We used VASP with PBEsol to calculate the formation energy, mean nearest-neighbour distance and density of 15 crystals that contain platinum. The table shows what came out. The mean atomic mass in the table is not a calculated result, since it follows directly from the formula.

```json
[
  {"crystal": "NiPt7", "structure": "P2/m", "formation energy (eV/atom)": -0.0199, "mean atomic mass (u)": 178.0, "mean nearest-neighbour distance (Å)": 2.69, "density (g/cm³)": 20.330},
  {"crystal": "Co3Pt2Re3", "structure": "Amm2", "formation energy (eV/atom)": -0.0471, "mean atomic mass (u)": 140.7, "mean nearest-neighbour distance (Å)": 2.57, "density (g/cm³)": 17.704},
  {"crystal": "PtRu3", "structure": "Pmm2", "formation energy (eV/atom)": 0.0429, "mean atomic mass (u)": 124.6, "mean nearest-neighbour distance (Å)": 2.65, "density (g/cm³)": 15.073},
  {"crystal": "Cu2PtRh", "structure": "I4/mmm", "formation energy (eV/atom)": 0.0312, "mean atomic mass (u)": 106.3, "mean nearest-neighbour distance (Å)": 2.61, "density (g/cm³)": 13.633},
  {"crystal": "Pt2SeO", "structure": "P4/mmm", "formation energy (eV/atom)": 0.3745, "mean atomic mass (u)": 121.3, "mean nearest-neighbour distance (Å)": 2.43, "density (g/cm³)": 13.455},
  {"crystal": "NaPt2", "structure": "cubic Laves", "formation energy (eV/atom)": -0.2888, "mean atomic mass (u)": 137.7, "mean nearest-neighbour distance (Å)": 2.80, "density (g/cm³)": 13.136},
  {"crystal": "Al4Pt3Ir", "structure": "R3", "formation energy (eV/atom)": -0.9717, "mean atomic mass (u)": 110.7, "mean nearest-neighbour distance (Å)": 2.57, "density (g/cm³)": 12.834},
  {"crystal": "YNbPt2", "structure": "Amm2", "formation energy (eV/atom)": -0.7510, "mean atomic mass (u)": 143.0, "mean nearest-neighbour distance (Å)": 2.76, "density (g/cm³)": 12.629},
  {"crystal": "NiPd3Pt2SiGe2", "structure": "Pm", "formation energy (eV/atom)": -0.5679, "mean atomic mass (u)": 104.6, "mean nearest-neighbour distance (Å)": 2.41, "density (g/cm³)": 12.273},
  {"crystal": "Pt2PN3", "structure": "P2_1", "formation energy (eV/atom)": 0.0515, "mean atomic mass (u)": 77.2, "mean nearest-neighbour distance (Å)": 1.72, "density (g/cm³)": 11.867},
  {"crystal": "LaZn3Pt2", "structure": "P6/mmm", "formation energy (eV/atom)": -0.6987, "mean atomic mass (u)": 120.9, "mean nearest-neighbour distance (Å)": 2.70, "density (g/cm³)": 11.337},
  {"crystal": "Al2CuPt2", "structure": "P3m1", "formation energy (eV/atom)": -0.6621, "mean atomic mass (u)": 101.5, "mean nearest-neighbour distance (Å)": 2.48, "density (g/cm³)": 10.872},
  {"crystal": "LaPt2Si2", "structure": "I4/mmm", "formation energy (eV/atom)": -1.0733, "mean atomic mass (u)": 117.0, "mean nearest-neighbour distance (Å)": 2.61, "density (g/cm³)": 10.861},
  {"crystal": "MnPtSb", "structure": "half-Heusler", "formation energy (eV/atom)": -0.2973, "mean atomic mass (u)": 123.9, "mean nearest-neighbour distance (Å)": 2.66, "density (g/cm³)": 10.669},
  {"crystal": "PdPtS2", "structure": "Pmm2", "formation energy (eV/atom)": -0.4326, "mean atomic mass (u)": 91.4, "mean nearest-neighbour distance (Å)": 2.31, "density (g/cm³)": 8.272}
]
```

The mean nearest-neighbour distance ranges from 1.72 Å for Pt2PN3 up to 2.80 Å for NaPt2. In general, the mean atomic mass and the mean nearest-neighbour distance go up together, although not in every case. This does not hold for Co3Pt2Re3 and LaZn3Pt2, though: the mean atomic mass of Co3Pt2Re3 is higher (140.7 u compared with 120.9 u), yet its mean nearest-neighbour distance is smaller than that of LaZn3Pt2 (2.57 Å compared with 2.70 Å).